Listed below are 9 crystals of three elements with their formation energy, density of states near the Fermi level and density. All values were computed with SCAN using VASP 6.6.1.

\begin{tabular}{lrrrr}
\hline
crystal & structure & formation energy (eV/atom) & DOS within 0.2 eV of the Fermi level (states/eV per atom) & density (g/cm³) \\
\hline
NbSiC2 & P3m1 & 0.071 & 0.570 & 4.908 \\
SiSn2C5 & R3m & 1.137 & 0.058 & 5.418 \\
NbVSi & P3m1 & 0.039 & 0.525 & 6.005 \\
ZnCd3N & Pm-3m & 0.535 & 0.399 & 7.285 \\
Cr3GaN & Pm-3m & -0.109 & 0.889 & 7.329 \\
Hf2Al3Ni & R-3m & -0.577 & 0.786 & 8.679 \\
AlCu2Pt & P2/m & -0.553 & 0.302 & 11.322 \\
Hf3TiN4 & P4/mmm & -1.961 & 0.343 & 12.089 \\
Hf3CN2 & P-3m1 & -1.730 & 0.245 & 13.636 \\
\hline
\end{tabular}

The table shows a broad inverse relation between formation energy and density: a higher formation energy usually accompanies a lower density. The trend does not hold for SiSn2C5 relative to NbSiC2: formation energy 1.137 eV/atom against 0.071 eV/atom, density 5.418 g/cm³ against 4.908 g/cm³. The crystal with the higher formation energy thus has the higher density.

SiSn2C5 has the highest formation energy in the table, 1.137 eV/atom. The lowest is that of Hf3TiN4, −1.961 eV/atom. Averaged over the 3 crystals that contain hafnium, the formation energy is −1.423 eV/atom. The average over the others is 0.187 eV/atom.